Point defects in crystals that contain oxygen: maximum atomic spin moment and gap between filled and empty levels

Each row is one of 7 point defects in crystals that contain oxygen, with its calculated maximum atomic spin moment and gap between filled and empty levels. The method was PBE0, and the program was Quantum ESPRESSO. The structures were relaxed beforehand with r2SCAN.

```json
[
  {"crystal": "Al2CO", "crystal structure": "P-6m2", "defect": "P-doped, cell of 32 atoms", "max. spin moment of an atom (μB)": 0.03, "gap between filled and empty levels (eV)": 1.4},
  {"crystal": "Ta3NbO10", "crystal structure": "Cm", "defect": "10% N", "max. spin moment of an atom (μB)": 0.61, "gap between filled and empty levels (eV)": 3.4},
  {"crystal": "Na4FeO4", "crystal structure": "P-1", "defect": "12.5% Mg", "max. spin moment of an atom (μB)": 3.62, "gap between filled and empty levels (eV)": 2.4},
  {"crystal": "Li2Ti6O13", "crystal structure": "C2/m", "defect": "7.69% N", "max. spin moment of an atom (μB)": 0.62, "gap between filled and empty levels (eV)": 2.4},
  {"crystal": "ScTaO4", "crystal structure": "Pc", "defect": "12.5% N", "max. spin moment of an atom (μB)": 0.65, "gap between filled and empty levels (eV)": 2.7},
  {"crystal": "NbVMoO8", "crystal structure": "Cm", "defect": "6.25% F", "max. spin moment of an atom (μB)": 0.67, "gap between filled and empty levels (eV)": 2.8},
  {"crystal": "SrWO4", "crystal structure": "I4_1/a", "defect": "12.5% N", "max. spin moment of an atom (μB)": 0.57, "gap between filled and empty levels (eV)": 2.9}
]
```

Across these rows, gap between filled and empty levels and maximum atomic spin moment vary without a clear pattern.